Here are 15 crystals that contain antimony together with their formation energy and mean nearest-neighbour distance. These values are calculated, not measured: the method is PBE, and the program is VASP.

<table>
<tr><th>crystal</th><th>formation energy (eV/atom)</th><th>mean nearest-neighbour distance (Å)</th></tr>
<tr><td>GaSbAsN (Pmm2)</td><td>0.2431</td><td>2.2439</td></tr>
<tr><td>GaIn2B2Sb5 (Imm2)</td><td>0.2219</td><td>2.4680</td></tr>
<tr><td>InSb2P3 (P-6m2)</td><td>0.2053</td><td>2.6881</td></tr>
<tr><td>In6Sb5As (Cm)</td><td>−0.1323</td><td>2.8091</td></tr>
<tr><td>Ga3Sb2P (I-4m2)</td><td>−0.1841</td><td>2.5628</td></tr>
<tr><td>AlInSbAs (P222_1)</td><td>−0.2147</td><td>2.6167</td></tr>
<tr><td>InTl2SbS4 (I-42m)</td><td>−0.2320</td><td>2.6885</td></tr>
<tr><td>Al3BSbAs2P (Amm2)</td><td>−0.2331</td><td>2.2769</td></tr>
<tr><td>Ga7Sb3P4 (R3)</td><td>−0.2650</td><td>2.4516</td></tr>
<tr><td>RuSbAs (Pmn2_1)</td><td>−0.2840</td><td>2.5350</td></tr>
<tr><td>Al6Sb3As2P (Pm)</td><td>−0.3126</td><td>2.5109</td></tr>
<tr><td>Al2Ga3SbAs4 (R3m)</td><td>−0.3432</td><td>2.5024</td></tr>
<tr><td>K8Ag2Au2Bi3Sb (Cm)</td><td>−0.4107</td><td>3.1965</td></tr>
<tr><td>Zr2AuSbO6 (P4/mmm)</td><td>−1.9729</td><td>2.2155</td></tr>
<tr><td>Y4SbClO4 (C2/m)</td><td>−2.9341</td><td>2.4120</td></tr>
</table>

The formation energy ranges from −2.9341 eV/atom for Y4SbClO4 up to 0.2431 eV/atom for GaSbAsN. Comparing formation energy with mean nearest-neighbour distance, we find no clear relation between the two in this table.